Using PBE in VASP 6.6.1, we computed the density, volume per atom and density of states near the Fermi level of 21 crystals of three elements. The table summarizes these results. The calculations do not produce the mean atomic mass. We obtain it from the formula of each crystal.

| crystal | density (g/cm³) | volume per atom (Å³) | mean atomic mass (u) | DOS within 0.2 eV of the Fermi level (states/eV per atom) |
|---|---|---|---|---|
| Ir7SiGe (P3m1) | 17.42 | 15.317 | 160.7 | 1.023 |
| TaNbW2 (P2/m) | 15.68 | 16.981 | 160.4 | 0.728 |
| HfNbN2 (R-3m) | 11.06 | 11.238 | 74.9 | 0.343 |
| Ni3HgC (Pm-3m) | 11.02 | 11.717 | 77.7 | 0.812 |
| Pd5PtSi3 (Amm2) | 10.31 | 14.527 | 90.2 | 0.209 |
| DyPdBi (half-Heusler) | 10.21 | 25.912 | 159.3 | 2.670 |
| Hg4As2S (P4/mmm) | 9.10 | 25.660 | 140.6 | 0.467 |
| FeCo2Ni (Pmm2) | 8.70 | 11.094 | 58.1 | 0.855 |
| TiIrSi2 (Pmc2_1) | 8.57 | 14.345 | 74.1 | 0.625 |
| LiOsO3 (R-3c) | 8.05 | 10.109 | 49.0 | 0.548 |
| FeNiGe2 (Pmc2_1) | 7.92 | 13.614 | 64.9 | 0.768 |
| BaReO3 (P6_3/mmc) | 7.90 | 15.611 | 74.3 | 0.509 |
| Zr3NbN4 (P4/mmm) | 7.43 | 11.799 | 52.8 | 0.383 |
| TiNbGe2 (Cmmm) | 7.13 | 16.663 | 71.5 | 0.564 |
| Mo2Si3Ge (P4mm) | 6.88 | 14.035 | 58.1 | 0.107 |
| Cd3Te2Se (P-3m1) | 6.86 | 27.098 | 111.9 | 0.353 |
| BaSr3Pb4 (Cm) | 6.59 | 38.710 | 153.6 | 0.459 |
| Cd4Se3S (Pmmm) | 6.48 | 23.014 | 89.8 | 0.143 |
| GeSnTe4 (Cmmm) | 5.70 | 34.101 | 117.0 | 0.904 |
| MoSeO6 (P4/mmm) | 4.20 | 13.379 | 33.9 | 0.520 |
| KMnP (P4/nmm) | 2.70 | 25.592 | 41.7 | 0.745 |

We find no clear trend between the density and the density of states near the Fermi level. A similar density does not imply a similar density of states near the Fermi level here. Pd5PtSi3 and DyPdBi have densities of 10.31 g/cm³ and 10.21 g/cm³ but densities of states near the Fermi level of 0.209 states/eV per atom and 2.670 states/eV per atom. The density of states near the Fermi level reaches its maximum of 2.670 states/eV per atom for DyPdBi. Its minimum, 0.107 states/eV per atom, belongs to Mo2Si3Ge.